# Crystals of space group Pmm2: band gap, formation energy, mean nearest-neighbour distance and density

The table below lists the band gap, formation energy, mean nearest-neighbour distance and density of 12 crystals of space group Pmm2. All values were calculated with r2SCAN+rVV10 in the unnamed code.

| crystal | band gap (eV) | formation energy (eV/atom) | mean nearest-neighbour distance (Å) | density (g/cm³) |
|---|---|---|---|---|
| NiCu7Ag2Pt2 | 0.000 | -0.011 | 2.58 | 11.95 |
| ZrHf2Pb3O9 | 2.597 | -2.788 | 2.13 | 9.43 |
| HfTiPb2O6 | 2.698 | -2.701 | 2.04 | 9.12 |
| NbPb2BiO6 | 1.595 | -1.813 | 2.08 | 8.16 |
| ReMo3Te8 | 0.000 | -0.189 | 2.70 | 8.08 |
| ReMo3Se8 | 0.000 | -0.608 | 2.51 | 7.45 |
| HfNb2GeO8 | 0.000 | -2.645 | 1.99 | 7.34 |
| TiTaMo2Se8 | 0.000 | -0.861 | 2.54 | 6.81 |
| CaZr2PbO6 | 3.748 | -3.136 | 2.11 | 6.13 |
| NbMoSe3S | 0.000 | -0.944 | 2.50 | 6.10 |
| HfSi2GeO8 | 3.880 | -2.522 | 1.79 | 5.86 |
| ReMo3S8 | 0.000 | -0.911 | 2.39 | 5.62 |

There is a general tendency for the mean nearest-neighbour distance and the formation energy to rise together, so a larger mean nearest-neighbour distance usually comes with a higher formation energy. CaZr2PbO6 and HfSi2GeO8 go against this tendency. CaZr2PbO6 has the larger mean nearest-neighbour distance of the two (2.11 Å against 1.79 Å), but its formation energy (-3.136 eV/atom) is lower than that of HfSi2GeO8 (-2.522 eV/atom). The largest mean nearest-neighbour distance is found for ReMo3Te8 and the smallest for HfSi2GeO8, with values of 2.70 Å and 1.79 Å. For ReMo3S8 2.39 Å, ReMo3Se8 2.51 Å, ReMo3Te8 2.70 Å, where only one element is replaced by the next one down its group, the mean nearest-neighbour distance goes up with each step.